**Crystals that contain selenium: minimum direct gaps**

The data cover 14 crystals that contain selenium. Their minimum direct gaps were computed in the unnamed plane-wave code at the DD-RSH-CAM level. Atomic positions and cells were relaxed beforehand with r2SCAN. No calculation was needed for the mean atomic mass. The formula determines it.

```
crystal          minimum direct gap (eV)  mean atomic mass (u)
InSe (Pnnm)                        1.971                    97
CdSe (R3m)                         1.902                    96
Cd4SeS3 (Pmm2)                     2.302                    78
GaSe (Pnnm)                        2.575                    74
MgCdSe2 (I-42d)                    3.109                    74
AlAgSe2 (I-42d)                    2.821                    73
Zn3HgSeS3 (R3m)                    2.494                    71
Al2TeSe4 (I4/m)                    2.764                    71
Zn3CdSeS3 (R3m)                    3.145                    60
Zn4SeS3 (Pmm2)                     3.554                    55
AlSe (Pnnm)                        2.672                    53
MgZn3SeS3 (R3m)                    3.870                    49
Zn3BeSeS3 (R3m)                    4.066                    48
TeSeO6 (R-3)                       3.617                    38
```

Among these crystals, the minimum direct gap is largest for Zn3BeSeS3 (4.066 eV). It is smallest for CdSe (1.902 eV). A higher mean atomic mass tends to go with a smaller minimum direct gap. The rule does not hold for every pair.

MgCdSe2 and Zn3HgSeS3 go against this tendency. MgCdSe2 has the higher mean atomic mass of the two (74 u against 71 u). Yet its minimum direct gap is larger (3.109 eV against 2.494 eV). Consider the series AlSe 2.672 eV, GaSe 2.575 eV, InSe 1.971 eV. One element moves down its group, and the minimum direct gap falls at every step.